Calculated volume per atom and density for crystals that contain rhodium

The following table gives calculated volume per atom and density for 12 crystals that contain rhodium. The calculations used PBEsol and were carried out with Quantum ESPRESSO.

| crystal | structure | volume per atom (Å³) | density (g/cm³) |
|---|---|---|---|
| Al5Rh | R-3c | 14.930 | 4.408 |
| Cs4AgRhC4 | P-3m1 | 28.735 | 4.568 |
| Ba3NbRhO7 | I4mm | 14.623 | 6.811 |
| RhAgO2 | P6_3/mmc | 12.552 | 8.029 |
| Al6Ni3PtRh2 | Pmm2 | 12.708 | 8.046 |
| Zr2Rh | I4/mcm | 19.197 | 8.228 |
| Al8CoRh2IrRu4 | Cmmm | 12.961 | 8.624 |
| YRh5 | P6/mmm | 16.374 | 10.199 |
| Cd4AuRh | I422 | 19.536 | 10.618 |
| LiRhPb4 | I422 | 22.258 | 11.671 |
| AlRhIr | P3m1 | 13.705 | 13.009 |
| Pt3Rh | Cu3Au type | 14.605 | 19.560 |

- Within the present data, the density gives little indication of the volume per atom.
- A crystal's density follows directly from its mean atomic mass and its volume per atom, as the ratio of the two. In units of u and Å³, this ratio multiplied by 1.6605 is the density in g/cm³.
- Values of the density lie between 4.408 g/cm³, for Al5Rh, and 19.560 g/cm³, for Pt3Rh.